The maximum atomic spin moment and density of states near the Fermi level shown here for 10 point defects in crystals that contain iron were not measured but calculated, with r2SCAN+rVV10 as implemented in the unnamed code. Structural relaxation had been carried out separately, with r2SCAN, prior to these calculations.

| crystal | crystal structure | defect | max. spin moment of an atom (μB) | DOS within 0.4 eV of the Fermi level (states/eV per atom) |
|---|---|---|---|---|
| Ba2FeBiO6 | Fm-3m | O vacancy, cell of 29 atoms | 3.338 | 0.10 |
| Sr2FeCuSO3 | P4/nmm | 12.5% Y | 3.855 | 0.18 |
| Sr2Fe2Se2OF2 | I4/mmm | Fe interstitial, cell of 37 atoms | 3.381 | 0.19 |
| BaFeO3 | P6_3/mmc | Cl-doped, cell of 30 atoms | 3.778 | 0.21 |
| Fe6Ge2B | P-62m | Pb-doped, cell of 27 atoms | 2.599 | 0.47 |
| Fe7Pt | Im-3m | Fe vacancy (next to 8 Fe), cell of 31 atoms | 3.078 | 0.51 |
| Fe2As | P4/nmm | Pt-doped, cell of 24 atoms | 3.001 | 0.56 |
| Fe6Si | R-3m | far pair of Ru dopants, cell of 28 atoms | 2.758 | 0.61 |
| BaFe2As2 | I4/mmm | Fe vacancy, cell of 24 atoms | 2.830 | 0.61 |
| FeNi | P4/mmm | Cu-doped, cell of 32 atoms | 3.033 | 0.62 |

The density of states near the Fermi level and the maximum atomic spin moment tended to move in opposite directions: where the density of states near the Fermi level was higher, the maximum atomic spin moment was usually smaller. This did not hold for Cu-doped FeNi and Pb-doped Fe6Ge2B. The density of states near the Fermi level of Cu-doped FeNi, 0.62 states/eV per atom, exceeded that of Pb-doped Fe6Ge2B, 0.47 states/eV per atom, but the maximum atomic spin moment of Cu-doped FeNi was larger, at 3.033 μB against 2.599 μB. Averaged over the 4 crystals that contain oxygen, the maximum atomic spin moment was 3.588 μB, compared with 2.883 μB for the remaining crystals.